# Exercise: effective hole mass, minimum direct gap and effective electron mass for a set of crystals of space group R-3m

The effective hole mass, minimum direct gap and effective electron mass of 8 crystals of space group R-3m appear in the table that follows. They come from calculations with SCAN, carried out in VASP. All geometries were taken from earlier relaxations with PBEsol.

| crystal | hole mass (mₑ) | minimum direct gap (eV) | electron mass (mₑ) |
|---|---|---|---|
| YGaN2 | 0.716 | 2.4 | 0.43 |
| YAlN2 | 0.471 | 2.6 | 0.33 |
| Sc3Ga2N5 | 0.653 | 2.0 | 0.48 |
| NaScO2 | 1.012 | 5.3 | 1.12 |
| YInN2 | 0.630 | 2.4 | 0.20 |
| YScN2 | 0.368 | 1.0 | 0.21 |
| Mg3Zn2O5 | 1.220 | 3.0 | 0.35 |
| Sc2AlInN4 | 0.665 | 2.6 | 0.54 |

As a general tendency, where the minimum direct gap is larger, the effective hole mass is larger too. Compare YAlN2 with YGaN2. The minimum direct gap of YAlN2 is larger (2.6 eV against 2.4 eV), while its effective hole mass is smaller (0.471 mₑ against 0.716 mₑ). Taking the 4 crystals that contain yttrium on their own, we find a mean minimum direct gap of 2.1 eV. For the remainder the mean is 3.2 eV.